## Crystals that contain yttrium: volume per atom, formation energy and maximum atomic spin moment

For 9 crystals that contain yttrium, the volume per atom, formation energy and maximum atomic spin moment were calculated with PBE+U, using VASP, and are collected in the table that follows. The column of mean atomic masses is derived from the formulas and not from the calculations.

\begin{tabular}{lrrrrr}
\hline
crystal & structure & volume per atom (Å³) & formation energy (eV/atom) & mean atomic mass (u) & max. spin moment of an atom (μB) \\
\hline
K3YNi2O6 & Pnnm & 18.72 & -1.787 & 35.0 & 1.9 \\
Eu2YMg6Ni9 & P6/mmm & 17.09 & -0.153 & 59.3 & 6.7 \\
CaYFe4O7 & C2 & 13.49 & -2.206 & 35.7 & 3.9 \\
YVW2O8 & P2/c & 12.45 & -2.619 & 53.0 & 2.0 \\
YNb2FeO8 & P2/c & 12.36 & -2.991 & 38.2 & 4.3 \\
YCoTeO6 & P-31c & 12.15 & -2.246 & 41.3 & 0.0 \\
Y2NiRuO6 & P2\_1/c & 11.54 & -2.683 & 43.4 & 1.7 \\
YVRu2O7 & C2/c & 11.33 & -2.220 & 41.3 & 1.9 \\
Ca3YCr4O12 & Pm & 11.03 & -2.772 & 30.5 & 2.6 \\
\hline
\end{tabular}

A general tendency may be observed here: the higher the formation energy, the larger, as a rule, the volume per atom. The tendency does not hold in every case. Compare YVRu2O7 and YNb2FeO8: the former has the higher formation energy (-2.220 eV/atom against -2.991 eV/atom), but its volume per atom is smaller (11.33 Å³ against 12.36 Å³).

Calculations of this kind leave open whether every one of these crystals can be made, and some of them exist only on paper.